Bismuth vacancies, with maximum gap near the Fermi level and maximum shift of a host atom

Given below are maximum gap near the Fermi level and maximum shift of a host atom of 11 bismuth vacancies, as calculated with PBE+D3(BJ) using VASP.

```
crystal      crystal structure                                                                defect  max. gap near the Fermi level (eV)  max. shift of a host atom (Å)
BiI                       C2/m                            Bi vacancy (5-fold site), cell of 23 atoms                                0.66                          1.280
Bi2Te2Se                   R3m                           Bi vacancy (next to 6 Te), cell of 34 atoms                                0.60                          0.156
Bi2Sb2Te3S3                 Cm                   Bi vacancy (next to 4 S and 1 Te), cell of 29 atoms                                0.57                          0.454
Bi2Te3                    R-3m  Bi vacancy, +1% biaxial strain in the (0001) plane, cell of 34 atoms                                0.49                          0.141
Bi3SbTe6                   R3m                            Bi vacancy (site 3 of 3), cell of 29 atoms                                0.46                          0.214
BiSeI                     Pnma                                          Bi vacancy, cell of 23 atoms                                0.42                          1.661
Bi3SbTe5S                   Cm                            Bi vacancy (site 3 of 3), cell of 29 atoms                                0.39                          0.308
Bi3SbTe5Se                  Cm                            Bi vacancy (site 2 of 3), cell of 29 atoms                                0.37                          0.280
BiSbTe3                    R3m                                          Bi vacancy, cell of 34 atoms                                0.35                          0.150
SnBi2Sb2Te7              P-3m1                                          Bi vacancy, cell of 35 atoms                                0.28                          0.182
BiSbTe2                   P3m1                            Bi vacancy (site 2 of 3), cell of 35 atoms                                0.22                          0.229
```

The maximum gap near the Fermi level and the maximum shift of a host atom appear unrelated here. Averaged over the 7 crystals that contain antimony, the maximum gap near the Fermi level is 0.38 eV. Over the remaining crystals it is 0.54 eV. At 0.66 eV, the maximum gap near the Fermi level of the Bi vacancy in BiI is the largest in the table. The smallest is that of the Bi vacancy in BiSbTe2, at 0.22 eV.